**Computed values of Young's modulus and mean nearest-neighbour distance for crystals that contain aluminium**

The following table holds calculated Young's modulus and mean nearest-neighbour distance for 9 crystals that contain aluminium. The calculations used r2SCAN+rVV10 and were run in the unnamed code. Unlike the other columns, the mean atomic mass is taken from the formula, not from the calculations.

```
crystal     structure  Young's modulus (GPa)  mean atomic mass (u)  mean nearest-neighbour distance (Å)
AlOs2Mo       Heusler                 344.73                   126                               2.6420
AlIr        CsCl type                 295.90                   110                               2.5861
AlRh        CsCl type                 280.22                    65                               2.5729
AlNi        CsCl type                 220.45                    43                               2.4740
Al2CdS4        spinel                  95.29                    42                               2.4366
CrAl3Cd2S8       R-3m                  95.40                    44                               2.4317
CrAlCdS4         Imma                  94.49                    46                               2.4280
Cr3AlCd2S8       R-3m                  92.68                    47                               2.4263
Y2ScAlO6        P-6m2                 207.88                    35                               2.0075
```

Crystals with a higher Young's modulus tend to have a larger mean nearest-neighbour distance as well, though not without exception. Y2ScAlO6 and Al2CdS4 depart from this pattern. The Young's modulus is higher for Y2ScAlO6 (207.88 GPa) than for Al2CdS4 (95.29 GPa), yet the mean nearest-neighbour distance of Y2ScAlO6, at 2.0075 Å, is smaller than the 2.4366 Å found for Al2CdS4.